The table lists 10 crystals of space group P3m1 together with their density and volume per atom, as calculated with PBE+D3(BJ) in VASP 6.6.1. The mean atomic mass is given by the formula of each crystal and is not an output of the calculations.

```
crystal     mean atomic mass (u)  density (g/cm³)  volume per atom (Å³)
WMo3Se5S3                  80.23            7.091                 18.79
NbMoSe3S                   76.30            6.406                 19.78
In5Ag4Au3                 133.04           10.897                 20.27
Zr2W2Se3S5                 78.95            6.444                 20.34
Zr2MoSnS8                  54.47            4.386                 20.62
Pt3Te3Se2S                128.67            9.965                 21.44
HfSnSe3S                   94.36            6.490                 24.14
Zr4TeSe6S                  83.20            5.642                 24.49
AlGaSbP                    62.36            4.223                 24.52
BiSbSe2                   122.17            7.130                 28.45
```

The volume per atom is largest for BiSbSe2 and smallest for WMo3Se5S3, with values of 28.45 Å³ and 18.79 Å³. We see no clear relation between the density and the volume per atom in this table. Density is the mean atomic mass divided by the volume per atom. With the mass in u and the volume in Å³, multiplying by 1.6605 gives g/cm³.